**Calculated net spin moment per atom, band gap on the k-point mesh and volume per atom of crystals that contain nickel**

For 11 crystals that contain nickel, we calculated the net spin moment per atom, band gap on the k-point mesh and volume per atom with PBE+U, using VASP, and the results are collected in the table below. Zero stands for any gap under 0.1 eV. The mean atomic mass listed here is fixed by the formula and is therefore not an outcome of the calculations.

| crystal | structure | net moment per atom (μB) | mean atomic mass (u) | gap on the k-point mesh (eV) | volume per atom (Å³) |
|---|---|---|---|---|---|
| Eu3Ni7BC | P6_3/mmc | 1.758 | 74.1 | 0.00 | 14.14 |
| Ba2InNiO5 | Fmmm | 0.111 | 58.7 | 0.00 | 16.01 |
| GdNi4B4 | P4_2/nmc | 0.800 | 48.4 | 0.00 | 10.06 |
| BaY2Ni2O7 | I4/mmm | 0.167 | 45.4 | 0.00 | 12.29 |
| Rb2Ni6O7 | Pnnm | 0.000 | 42.3 | 1.65 | 12.98 |
| Ba2Al3NiO8 | P2_1 | 0.214 | 38.7 | 2.14 | 15.49 |
| KInNiF6 | Imma | 0.000 | 36.3 | 3.75 | 17.36 |
| MnNi3Ge2O8 | Pmc2_1 | 0.000 | 36.0 | 1.81 | 11.43 |
| Mn3ZnNi4O12 | Im-3 | 0.750 | 32.8 | 0.00 | 9.83 |
| CaNi2SiO6 | Cc | 0.000 | 28.2 | 0.55 | 11.38 |
| LiVNiF6 | P4_2nm | 0.000 | 25.6 | 2.60 | 11.38 |

As a rule, though not without exceptions, a larger band gap on the k-point mesh goes along with a smaller net spin moment per atom in this set. The trend does not hold for Ba2Al3NiO8 and CaNi2SiO6. Although the band gap on the k-point mesh of Ba2Al3NiO8, 2.14 eV, is larger than that of CaNi2SiO6, 0.55 eV, its net spin moment per atom is larger, at 0.214 μB against 0.000 μB.